Films that contain silicon compared by band gap, ionisation energy and electron affinity

For 8 films that contain silicon, the band gap, ionisation energy and electron affinity were calculated in VASP at the HSE03 level and are listed below. All geometries come from an earlier relaxation with PBE.

\begin{tabular}{lrrrrr}
\hline
crystal & crystal structure & film & band gap (eV) & ionisation energy (eV) & electron affinity (eV) \\
\hline
HfSiC2(11-20) & P3m1 & 6.7 Å & 1.458 & 4.1 & 2.63 \\
SiGeO4(100) & Cmmm & 12.3 Å & 3.994 & 9.2 & 5.19 \\
SiGe2(100) & I-4m2 & 8.0 Å, H-capped & 1.723 & 4.9 & 3.13 \\
SiC(11-20) & P-6m2 & 10.8 Å & 1.099 & 5.4 & 4.29 \\
SiGe(100) & Pmma & 9.9 Å, H-capped & 1.582 & 4.8 & 3.26 \\
Si3Sn(11-20) & P3m1 & 6.1 Å, H-capped & 2.505 & 5.4 & 2.94 \\
SiGeN2O(010) & Cm & 6.0 Å & 2.845 & 7.4 & 4.52 \\
TiSiC2(11-20) & R3m & 8.0 Å & 1.218 & 4.5 & 3.31 \\
\hline
\end{tabular}

The largest band gap in the table belongs to SiGeO4(100) (3.994 eV), the smallest to SiC(11-20) (1.099 eV). As a general tendency, a higher ionisation energy goes with a larger band gap in this table. One exception: SiC(11-20) has the higher ionisation energy (5.4 eV against 4.8 eV for SiGe(100)), yet its band gap (1.099 eV) is smaller than that of SiGe(100) (1.582 eV).